Calculations with PBEsol in the unnamed plane-wave code gave the shear modulus and Drude plasma energy of the 15 crystals that contain yttrium shown below.

| crystal | shear modulus (GPa) | Drude plasma energy (eV) |
|---|---|---|
| YZrN2 (R-3m) | 158.1 | 6.2 |
| Y3GaO (Pm-3m) | 54.0 | 4.1 |
| YAu (CsCl type) | 32.4 | 5.4 |
| YNi2Si2 (I4/mmm) | 75.0 | 5.0 |
| La3YN (Pm-3m) | 31.8 | 4.3 |
| YSn3 (Cu3Au type) | 21.1 | 7.5 |
| Y3Mg2In (P-3m1) | 29.4 | 2.6 |
| Y3Mg2Al (P-3m1) | 30.8 | 3.0 |
| Y3CuN (Pm-3m) | 41.2 | 3.3 |
| YPt3 (Cu3Au type) | 87.1 | 5.0 |
| YSb (rock salt) | 36.9 | 2.7 |
| YIn3 (Cu3Au type) | 30.6 | 6.4 |
| Y3ScO (Pm-3m) | 30.5 | 3.3 |
| YAs (rock salt) | 54.1 | 2.5 |
| YInCu2 (Heusler) | 43.0 | 4.9 |

YZrN2 shows the highest shear modulus of the set, 158.1 GPa, and YSn3 the lowest, 21.1 GPa. The Drude plasma energy and the shear modulus show no evident connection here.